## Crystals of space group R32: effective hole mass and density

For this comparison I took 12 crystals of space group R32 and calculated their effective hole mass and density with PBEsol, using VASP 6.6.1.

```
crystal,hole mass (mₑ),density (g/cm³)
KBe2BH2O3,1.9,1.952
Li3GaO3,2.1,2.432
BaSc2B2O7,2.5,2.849
Mg6AsP2Br3,0.5,2.926
Mg6As2PBr3,0.5,3.113
Al7Te10,2.6,4.540
LaScO3,1.4,5.459
CaZrGa2O6,1.2,5.692
Sc2SnPbO6,3.2,6.576
LuYAl2O6,0.9,6.948
SrHfGa2O6,2.2,7.558
BaHfBi2O6,0.5,8.337
```

BaHfBi2O6 has the highest density here (8.337 g/cm³), while KBe2BH2O3 sits at the other end with 1.952 g/cm³. There is no obvious pattern connecting the effective hole mass with the density in this set.